## Computed volume per atom, density, Debye temperature and elastic constant C11 across crystals of two elements

The table lists volume per atom, density, Debye temperature and elastic constant C11 for 14 crystals of two elements. All values were obtained from PW91 calculations in SIESTA.

| crystal | structure | volume per atom (Å³) | density (g/cm³) | elastic Debye temperature (K) | C11 (GPa) |
|---|---|---|---|---|---|
| WN | WC type | 10.427 | 15.75 | 488.94 | 641 |
| HfC | rock salt | 12.586 | 12.57 | 540.53 | 515 |
| Nb3Si | Pm-3n | 16.806 | 7.58 | 420.28 | 324 |
| RuSi | P2_13 | 13.462 | 7.97 | 502.28 | 296 |
| CdO | rock salt | 13.576 | 7.85 | 362.94 | 206 |
| LaS | rock salt | 25.770 | 5.51 | 304.17 | 193 |
| LaGa2 | P6/mmm | 24.271 | 6.35 | 322.34 | 152 |
| YIn3 | Cu3Au type | 25.201 | 7.14 | 206.96 | 85 |
| CdSe | wurtzite | 29.271 | 5.43 | 180.20 | 73 |
| CdS | zinc blende | 25.617 | 4.68 | 217.69 | 68 |
| KF | rock salt | 19.722 | 2.45 | 331.28 | 63 |
| CdSe | zinc blende | 29.242 | 5.43 | 179.13 | 59 |
| CdTe | zinc blende | 36.238 | 5.50 | 156.77 | 52 |
| HgTe | zinc blende | 36.585 | 7.45 | 128.03 | 51 |

We find the lowest elastic constant C11 for HgTe, 51 GPa, and the highest for WN, 641 GPa. Where the Debye temperature is higher, the elastic constant C11 is usually higher too. For KF and YIn3, the trend is reversed: 331.28 K against 206.96 K in Debye temperature, but 63 GPa against 85 GPa in elastic constant C11, so the elastic constant C11 of KF is lower. Among the 5 crystals that contain cadmium, the mean elastic constant C11 is 92 GPa. For all others it is 258 GPa.